For 12 crystals that contain germanium I calculated the densities of states near the Fermi level with WC, using Quantum ESPRESSO 7.5, and collected the results below. These runs start from structures that PBEsol had already relaxed. The mean atomic mass column isn't a calculated result. It follows directly from the formula.

```
crystal      structure  DOS within 0.2 eV of the Fermi level (states/eV per atom)  mean atomic mass (u)
GeBi2Te2Se2       R-3m                                                      0.410                 129.1
NiAg2GeTe4       I-42m                                                      0.782                 107.2
FeAg2GeTe4       I-42m                                                      0.780                 106.8
CoPt3Si2Ge2         Pm                                                      0.294                 105.7
ZrTaGe2           Pmm2                                                      0.482                 104.4
Pd2Pt2Si3Ge         Pm                                                      0.268                  95.0
Pd2SiGe         Pmn2_1                                                      0.244                  78.4
LaAl2Ge2         P-3m1                                                      0.367                  67.6
NiGe              Pnma                                                      0.305                  65.7
Ge3C              P3m1                                                      0.144                  57.5
Ca2Ge         P6_3/mmc                                                      0.088                  50.9
Si2GeSnC2         P3m1                                                      0.142                  45.3
```

On the whole, density of states near the Fermi level goes up with mean atomic mass: where the mean atomic mass is higher, the density of states near the Fermi level tends to be higher too. This does not hold for GeBi2Te2Se2 and FeAg2GeTe4, though: the mean atomic mass of GeBi2Te2Se2 is higher (129.1 u compared with 106.8 u), yet its density of states near the Fermi level is lower than that of FeAg2GeTe4 (0.410 states/eV per atom compared with 0.780 states/eV per atom). The same thing happens with CoPt3Si2Ge2 and LaAl2Ge2. With 105.7 u, CoPt3Si2Ge2 has the higher mean atomic mass (against 67.6 u for LaAl2Ge2), but its density of states near the Fermi level is lower: 0.294 states/eV per atom against 0.367 states/eV per atom.